## Computed volume per atom and shortest interatomic distance for crystals that contain boron

For 10 crystals that contain boron, the table gives the volume per atom and shortest interatomic distance as calculated with PBE in the unnamed plane-wave code.

```
crystal,structure,volume per atom (Å³),shortest distance (Å)
Zr2BSe,P6_3/mmc,17.6,2.428
BAs,P4_2/mnm,14.7,2.063
Nb2BS,P6_3/mmc,14.2,2.268
BAs,rock salt,12.3,2.307
BP,P6_422,10.9,2.012
AlCrB,Cmcm,10.3,1.734
LaB6,Pm-3m,10.2,1.660
CaB6,Pm-3m,10.2,1.674
SrB3C3,Pm-3n,8.3,1.725
BN,rock salt,5.4,1.752
```

In the table, the largest shortest interatomic distance belongs to Zr2BSe (2.428 Å) and the smallest shortest interatomic distance to LaB6 (1.660 Å). Where the shortest interatomic distance is larger, the volume per atom is mostly larger as well. One exception is BN, whose shortest interatomic distance (1.752 Å) is larger than that of LaB6 (1.660 Å) while its volume per atom (5.4 Å³) is smaller than that of LaB6 (10.2 Å³). With almost equal shortest interatomic distance (1.734 Å vs. 1.752 Å), AlCrB and BN still differ clearly in volume per atom (10.3 Å³ vs. 5.4 Å³).